**The density, density of states near the Fermi level and Fermi velocity of crystals of space group R-3m**

I ran r2SCAN+rVV10 calculations in VASP 6.6.1 for 10 crystals of space group R-3m, and the table below gives the density, density of states near the Fermi level and Fermi velocity that came out of them. The mean atomic mass is listed only for reference, since it follows from the formula rather than from the calculations.

| crystal | density (g/cm³) | DOS within 0.2 eV of the Fermi level (states/eV per atom) | mean atomic mass (u) | mean Fermi velocity (×10⁵ m/s) |
|---|---|---|---|---|
| ScCl | 2.868 | 1.55 | 40 | 1.15 |
| NbO2 | 6.010 | 0.78 | 42 | 2.90 |
| Y2B | 4.072 | 1.76 | 63 | 1.59 |
| Y2C | 4.578 | 0.75 | 63 | 2.26 |
| AuO2 | 10.268 | 0.73 | 76 | 2.44 |
| NbSe2 | 6.138 | 0.62 | 84 | 4.36 |
| TlAuO2 | 12.558 | 0.28 | 108 | 3.32 |
| HgAsSe2 | 7.878 | 0.44 | 108 | 7.66 |
| PtTe | 11.618 | 0.44 | 161 | 8.35 |
| PtIr | 21.866 | 1.25 | 194 | 5.05 |

The density and the mean atomic mass broadly go together here, so that a higher density usually comes with a higher mean atomic mass. An example that does not follow the pattern is NbO2, whose density of 6.010 g/cm³ exceeds the 4.072 g/cm³ of Y2B, while the mean atomic mass of NbO2 (42 u) is lower than that of Y2B (63 u). The lower density of Y2B compared with NbO2, despite its heavier atoms, comes down to volume. Each atom takes up 25.637 Å³, against 11.503 Å³ for NbO2, and since density is mean atomic mass over volume per atom, that is the whole explanation. The density ranges from 2.868 g/cm³ for ScCl up to 21.866 g/cm³ for PtIr.